The table lists the band gap, maximum atomic spin moment and formation energy of 9 crystals that contain sodium, calculated with PBE in Quantum ESPRESSO 7.5. The listed mean atomic mass derives from composition alone, not from the calculations.

```json
[
  {"crystal": "Na2MnFeF6 (C2/m)", "mean atomic mass (u)": 27, "band gap (eV)": 0.3, "max. spin moment of an atom (μB)": 4.21, "formation energy (eV/atom)": -2.373},
  {"crystal": "NaMn2InTe4 (I-42m)", "mean atomic mass (u)": 95, "band gap (eV)": 1.1, "max. spin moment of an atom (μB)": 4.14, "formation energy (eV/atom)": -0.361},
  {"crystal": "NaMn7O7F (P3m1)", "mean atomic mass (u)": 34, "band gap (eV)": 0.0, "max. spin moment of an atom (μB)": 4.01, "formation energy (eV/atom)": -1.458},
  {"crystal": "Na2FeCoO4 (P-3m1)", "mean atomic mass (u)": 28, "band gap (eV)": 0.0, "max. spin moment of an atom (μB)": 3.83, "formation energy (eV/atom)": -1.308},
  {"crystal": "NaLiMn2O4 (P2/m)", "mean atomic mass (u)": 25, "band gap (eV)": 0.7, "max. spin moment of an atom (μB)": 3.17, "formation energy (eV/atom)": -1.757},
  {"crystal": "NaVS2 (P-3m1)", "mean atomic mass (u)": 35, "band gap (eV)": 0.0, "max. spin moment of an atom (μB)": 1.72, "formation energy (eV/atom)": -1.027},
  {"crystal": "NaLiVO2 (Cm)", "mean atomic mass (u)": 23, "band gap (eV)": 0.0, "max. spin moment of an atom (μB)": 1.47, "formation energy (eV/atom)": -1.690},
  {"crystal": "NaLaRu2O6 (I-42m)", "mean atomic mass (u)": 46, "band gap (eV)": 0.0, "max. spin moment of an atom (μB)": 1.06, "formation energy (eV/atom)": -1.662},
  {"crystal": "Na2VF6 (C2/m)", "mean atomic mass (u)": 23, "band gap (eV)": 0.0, "max. spin moment of an atom (μB)": 0.79, "formation energy (eV/atom)": -2.889}
]
```

In most cases, the higher the mean atomic mass, the higher the formation energy. Compared with NaLiVO2, Na2MnFeF6 has a higher mean atomic mass (27 u versus 23 u) and yet a lower formation energy (-2.373 eV/atom versus -1.690 eV/atom). Averaged over the 3 crystals that contain fluorine, the formation energy is -2.240 eV/atom, against -1.301 eV/atom for the rest.